### Calculated density, band gap and mean nearest-neighbour distance for crystals of the ReO3 type

Here are 9 crystals of the ReO3 type with their density, band gap and mean nearest-neighbour distance, calculated with PBE using CP2K. The mean atomic mass in the table is not a calculated result. It follows directly from the formula.

| crystal | density (g/cm³) | band gap (eV) | mean nearest-neighbour distance (Å) | mean atomic mass (u) |
|---|---|---|---|---|
| MoSe3 | 4.54 | 0.000 | 2.478 | 83.22 |
| WSe3 | 5.78 | 0.000 | 2.472 | 105.19 |
| MoO3 | 4.25 | 0.000 | 1.915 | 35.99 |
| BiF3 | 4.55 | 3.058 | 2.298 | 66.49 |
| MoS3 | 3.10 | 0.000 | 2.343 | 48.03 |
| YF3 | 2.89 | 7.234 | 2.188 | 36.48 |
| ScF3 | 2.52 | 6.007 | 2.031 | 25.49 |
| YH3 | 2.06 | 2.358 | 2.100 | 22.98 |
| BiCl3 | 3.21 | 1.178 | 2.732 | 78.83 |

Where the density is higher, the mean atomic mass tends to be higher too. Against this, MoO3 has a higher density than MoS3 (4.25 g/cm³ against 3.10 g/cm³), while its mean atomic mass is lower: 35.99 u against 48.03 u. Volume per atom explains it: 25.7 Å³ for MoS3 against 14.1 Å³ for MoO3. Dividing the heavier mean mass of MoS3 by that larger volume still leaves it with the lower density.